# Calculated volume per atom and density of crystals of space group P4/mmm

Below are the volume per atom and density of 10 crystals of space group P4/mmm. All values come from PBE calculations run in Quantum ESPRESSO.

```
crystal    volume per atom (Å³)  density (g/cm³)
In2AgSn                  24.453              7.7
ZnInPt6                  15.816             17.7
Al5CuW2                  14.751              8.0
PdRh                     14.701             11.8
FeRuSi4                  13.950              5.3
Ba2TaFeO6                13.828              7.3
RbYMo2O6                 12.588              6.1
BaCaTi2O6                12.323              5.0
Al2CoNi                  11.886              6.0
La2NiSiO6                11.213              6.8
```

Ranked by density, ZnInPt6 stands at the top with 17.7 g/cm³ and BaCaTi2O6 at the bottom with 5.0 g/cm³. Where the density is higher, the volume per atom is usually larger too.

Against this trend, La2NiSiO6 has a higher density than FeRuSi4 (6.8 g/cm³ and 5.3 g/cm³), but its volume per atom of 11.213 Å³ is smaller than the 13.950 Å³ of FeRuSi4. In the comparison of PdRh with In2AgSn, we found a further exception. Here PdRh has the higher density (11.8 g/cm³ versus 7.7 g/cm³ for In2AgSn), and still its volume per atom is smaller (14.701 Å³ versus 24.453 Å³). Density is the mean atomic mass divided by the volume per atom. With the mass in u and the volume in Å³, multiplying by 1.6605 gives g/cm³.

Calculations with PBE tend to give slightly larger volumes than measured, and hence slightly lower densities.